# Results table: lattice parameter a and minimum direct gap of crystals with the zinc-blende structure

Below are 12 crystals with the zinc-blende structure with their lattice parameter a and minimum direct gap, as calculated using GPAW 26.7.0 with PBEsol+D3.

```
crystal  a (Å)  minimum direct gap (eV)
SiC      4.355                     4.45
AlN      4.372                     4.12
BeTe     5.579                     3.59
GeC      4.569                     3.44
AlP      5.451                     3.24
ZnS      5.308                     2.20
AlAs     5.656                     2.00
GaN      4.541                     1.65
AlSb     6.123                     1.61
ZnTe     6.001                     1.41
ZnSe     5.574                     1.38
GaAs     5.657                     0.51
```

The largest lattice parameter a in the table belongs to AlSb (6.123 Å), the smallest to SiC (4.355 Å). Where minimum direct gap is larger, lattice parameter a is usually smaller. Against the tendency, BeTe shows a larger minimum direct gap than GaN (3.59 eV vs. 1.65 eV), while its lattice parameter a is larger (5.579 Å vs. 4.541 Å). Each step in AlN 4.372 Å, AlP 5.451 Å, AlAs 5.656 Å, AlSb 6.123 Å swaps one element for a heavier member of the same group, and each step raises the lattice parameter a.